A table of 8 crystals that contain aluminium is given below, with the elastic constant C11 and static permittivity of each. These quantities were computed with r2SCAN, and the unnamed code was used for the calculations.

| crystal | structure | C11 (GPa) | static relative permittivity |
|---|---|---|---|
| Al2AsP | P3m1 | 151.98 | 9.9 |
| Al3As2P | P3m1 | 152.27 | 10.0 |
| Al2AsP | P-4m2 | 157.09 | 9.8 |
| AlP | wurtzite | 164.30 | 9.6 |
| GaAlP2 | P-4m2 | 171.73 | 10.5 |
| ScAl2In3N6 | P31m | 257.50 | 10.9 |
| Y3AlO6 | R3 | 302.97 | 15.8 |
| ScAl3O6 | R-3 | 447.46 | 11.7 |

The lowest elastic constant C11 in this set, 151.98 GPa, belongs to Al2AsP (P3m1), and the highest elastic constant C11, 447.46 GPa, belongs to ScAl3O6. In general, the static permittivity tends to be higher where the elastic constant C11 is higher. This is a tendency, not a strict rule. The trend does not hold everywhere. Compared with Al2AsP (P3m1), AlP has a higher elastic constant C11 (164.30 GPa against 151.98 GPa), but its static permittivity is lower (9.6 against 9.9). The table can be split into the 5 crystals that contain phosphorus and the rest. The mean elastic constant C11 is 159.47 GPa for the first group and 335.98 GPa for the second.